### Calculated density, band gap and mean nearest-neighbour distance of crystals that contain calcium

I ran PBEsol+U calculations in SIESTA 5.4.2 for 16 crystals that contain calcium, and the table gives the resulting density, band gap and mean nearest-neighbour distance. The mean atomic mass requires no calculation beyond the formula itself.

```
crystal                    density (g/cm³)  band gap (eV)  mean atomic mass (u)  mean nearest-neighbour distance (Å)
CaCo2Se4 (spinel)                    5.210          0.967                    68                                2.493
CaHfTiPbO6 (P-42_1m)                 7.551          2.396                    57                                2.103
CaHfTiPbO6 (P-42c)                   7.533          2.882                    57                                2.104
CaHfTiPbO6 (I-4)                     7.546          2.916                    57                                2.098
CaSnO3 (R-3)                         5.056          2.778                    41                                2.125
BaCaZrTiO6 (F-43m)                   5.193          2.639                    41                                2.156
CaCo2S4 (spinel)                     3.719          1.335                    41                                2.351
CaCu2O2 (I4_1/amd)                   5.176          1.800                    40                                1.940
BaCaTi2O6 (Amm2)                     5.027          2.094                    37                                2.082
BaCaTi2O6 (P4/mmm)                   5.038          2.067                    37                                2.111
Ca2TiSnO6 (R3)                       4.420          3.143                    34                                2.060
SrCaTi2O6 (Fm-3m)                    4.469          2.259                    32                                2.112
CaCo2O4 (spinel)                     4.952          2.323                    32                                1.968
CaTiO3 (R3m)                         3.893          2.274                    27                                2.029
CaTiO3 (cubic perovskite)            3.881          2.289                    27                                2.098
CaTiO3 (R-3)                         3.715          3.844                    27                                1.990
```

There is a general tendency for the mean atomic mass to be higher in crystals whose density is higher, with some departures. An exception is CaCo2O4: its density (4.952 g/cm³) is higher than that of CaCo2S4 (3.719 g/cm³), yet its mean atomic mass (32 u) is lower than that of CaCo2S4 (41 u). Since density is the mean atomic mass divided by the volume per atom, CaCo2S4 can be less dense than CaCo2O4 while having heavier atoms. This is the case here because each atom of CaCo2S4 occupies more volume, 18.3 Å³ compared with 10.6 Å³.